# Table of calculated formation energy and volume per atom: crystals that contain sodium

This memo collects calculated formation energy and volume per atom for 11 crystals that contain sodium. The calculations were run with PET-OMAD-S in UPET.

```
crystal             structure  formation energy (eV/atom)  volume per atom (Å³)
CsNaYTlCl6              F-43m                      -1.933                29.439
NaGe2               CdI2 type                      -0.056                23.402
NaPbI3       cubic perovskite                      -0.812                47.839
NaLiAsPN4                 I-4                      -0.449                11.027
NaLiS2               P6_3/mmc                      -0.903                19.024
Na3As                P6_3/mmc                      -0.401                24.873
NaBiS2                   Fdd2                      -0.759                23.184
NaLi3Br4                Pm-3m                      -1.634                21.610
NaAsSe2                    Cm                      -0.486                24.124
Na2Cd3Se2S2              Cmm2                      -0.690                26.034
KNa2BN2                I4/mmm                      -0.547                15.171
```

There is no clear connection between the formation energy and the volume per atom of these crystals. The mean formation energy is -0.445 eV/atom for the 3 crystals that contain arsenic, and -0.917 eV/atom for all the others. The highest formation energy in the table belongs to NaGe2 (-0.056 eV/atom), and the lowest belongs to CsNaYTlCl6 (-1.933 eV/atom). Calculations of this kind do not show whether all of these crystals can be made, and some of them exist only on paper.